The density of states near the Fermi level and distance to the site's neighbours given here for 6 ruthenium-doped crystals that contain nitrogen are computed values. They come from PBEsol calculations carried out with the unnamed plane-wave code.

```
crystal,crystal structure,defect,DOS within 0.4 eV of the Fermi level (states/eV per atom),mean distance to neighbours (Å)
NbN,WC type,"Ru-doped, cell of 36 atoms",0.2,2.293
Ta5NbN6,Cm,"Ru-doped, cell of 24 atoms",0.2,2.289
HfN,rock salt,"Ru-doped, cell of 32 atoms",0.4,2.236
ZrHf3Ti2N6,C2/m,"Ru-doped, cell of 24 atoms",0.4,2.205
ZrTi2CrN4,Cm,"Ru-doped, cell of 32 atoms",0.3,2.141
In5P3N2,R3m,"Ru-doped, cell of 30 atoms",0.1,1.837
```

The data give no sign of a systematic connection between distance to the site's neighbours and density of states near the Fermi level.